### Reading a table of minimum direct gap, mean nearest-neighbour distance, electron affinity and ionisation energy for single layers

Each row of the table is one of 9 single layers, and the columns give the minimum direct gap, mean nearest-neighbour distance, electron affinity and ionisation energy. These values were obtained by calculation with r2SCAN in VASP.

```
crystal,minimum direct gap (eV),mean nearest-neighbour distance (Å),electron affinity (eV),ionisation energy (eV)
AlBN2,3.897,1.53,1.6,5.53
CuBr,2.103,2.46,3.4,5.43
As,2.418,2.48,3.7,5.71
WMoTe3S,1.128,2.56,3.9,5.03
PtSnTe4,0.689,2.75,4.8,5.01
Sc4Te3Se3,0.849,2.77,4.9,5.74
PbAsSe,0.980,2.55,5.0,5.98
Sc2Pb2S5,1.854,2.71,5.6,6.48
Mg3SiPb2Cl18,2.018,2.42,6.3,8.29
```

For ionisation energy, the table runs from 5.01 eV for PtSnTe4 up to 8.29 eV for Mg3SiPb2Cl18. There is a tendency here, though not a strict law. A higher ionisation energy generally goes with a larger electron affinity. AlBN2 and PtSnTe4 run against this tendency. AlBN2 has the higher ionisation energy of the two (5.53 eV and 5.01 eV), while its electron affinity is smaller (1.6 eV and 4.8 eV).